Comparison of point defects in crystals that contain sulfur by change in volume per atom and distance to the site's neighbours

Runs with PET-OMat-S in UPET give the change in volume per atom and distance to the site's neighbours of 7 point defects in crystals that contain sulfur shown below.

```
crystal     crystal structure                                                              defect  change in volume (%)  mean distance to neighbours (Å)
CaMgS2                   R-3m                                          Cu-doped, cell of 28 atoms                  -0.6                             2.66
HfZnCu2S4                 I-4                                          Ag-doped, cell of 32 atoms                   1.8                             2.52
YCuSO                    Pmm2  F-doped, +1.6% biaxial strain in the (001) plane, cell of 32 atoms                  -0.1                             2.62
Li3BiS3                   R3c                                                              25% Pb                  -0.2                             2.69
MgZn7Se2S6               P3m1                                                            16.7% Sb                   4.4                             2.67
ZnHgS2                 P6_3mc                                          In-doped, cell of 32 atoms                   0.0                             2.50
Pb3SeS2                  P2/m                                          Sb-doped, cell of 24 atoms                   1.7                             3.10
```

Of all entries, MgZn7Se2S6 with 16.7% Sb has the largest change in volume per atom, 4.4 %, and Cu-doped CaMgS2 the smallest, -0.6 %. The table shows no consistent connection between change in volume per atom and distance to the site's neighbours. Splitting the table gives a mean change in volume per atom of 2.1 % for the 3 crystals that contain zinc and 0.2 % for the rest.